The following table summarises the distance to the site's neighbours and change in volume per atom obtained so far for 10 point defects in crystals that contain manganese. Every value comes from a calculation with PET-OMat-S, run in UPET 0.3.1.

\begin{tabular}{lrrrr}
\hline
crystal & crystal structure & defect & mean distance to neighbours (Å) & change in volume (\%) \\
\hline
MnNi6Pd & P4/mmm & 16.7\% Zn & 2.5508 & 2.75 \\
LaMn2Ge2 & I4/mmm & In-doped, cell of 25 atoms & 2.6191 & 2.53 \\
MnFe2Co2Ni7 & Pmmm & 7.14\% Cu & 2.5350 & 0.54 \\
MnFeCo2Ni4 & Pmm2 & 12.5\% Cu & 2.5187 & 0.36 \\
Zr3Mn2Ga6 & Pmmn & 4.17\% Ge & 2.7674 & -0.02 \\
MnNi2Sb & Heusler & Sn-doped, cell of 32 atoms & 2.6442 & -0.08 \\
MnGaGe & P4/nmm & Zn-doped, cell of 24 atoms & 2.6751 & -0.27 \\
K2MnTe2 & Ibam & 25\% Sb & 2.6709 & -0.38 \\
MnSbSe2I & C2/m & 16.7\% Sn & 3.0126 & -0.47 \\
Mn3Cd2Te5 & R3m & Cr-doped, cell of 30 atoms & 2.7415 & -0.49 \\
\hline
\end{tabular}

In most cases, the crystals whose distance to the site's neighbours is larger are those whose change in volume per atom is smaller. Against this trend, Zr3Mn2Ga6 with 4.17% Ge combines a larger distance to the site's neighbours than K2MnTe2 with 25% Sb (2.7674 Å versus 2.6709 Å) with a change in volume per atom that is larger (-0.02 % versus -0.38 %). The comparison of MnNi6Pd with 16.7% Zn with MnFeCo2Ni4 with 12.5% Cu also runs against the trend, since MnNi6Pd with 16.7% Zn reaches a larger distance to the site's neighbours (2.5508 Å versus 2.5187 Å) but its change in volume per atom (2.75 %) is larger than that of MnFeCo2Ni4 with 12.5% Cu (0.36 %).